Below are defect formation energy, outward shift of the neighbours, maximum gap near the Fermi level and maximum atomic spin moment of 8 strontium vacancies. They come from r2SCAN calculations run in VASP.

```
crystal    crystal structure                                      defect  defect formation energy (eV)  mean outward shift of neighbours (Å)  max. gap near the Fermi level (eV)  max. spin moment of an atom (μB)
Sr2SnS4                 Ama2  Sr vacancy (8-fold site), cell of 27 atoms                          7.91                                 0.099                               2.785                              0.17
Sr3P2O8                 R-3m  Sr vacancy (6-fold site), cell of 51 atoms                         11.48                                 0.063                               6.355                              0.12
Sr2MnO4               I4/mmm                Sr vacancy, cell of 27 atoms                          9.17                                 0.083                               0.780                              2.67
SrMg2N2                 P4mm                Sr vacancy, cell of 29 atoms                          4.14                                -0.152                               1.193                              0.33
SrO                rock salt                Sr vacancy, cell of 31 atoms                          8.19                                 0.194                               3.784                              0.26
SrTiO3      cubic perovskite                Sr vacancy, cell of 34 atoms                          9.56                                 0.076                               2.195                              0.11
Sr2TaInO6               C2/m                Sr vacancy, cell of 29 atoms                          9.84                                 0.263                               4.662                              0.36
SrF2                fluorite                Sr vacancy, cell of 23 atoms                          2.43                                 0.158                               7.595                              0.19
```

Knowing the defect formation energy of a crystal here says little about its maximum atomic spin moment. All defects are treated as neutral. The energies refer to exchange of atoms with the pure elements.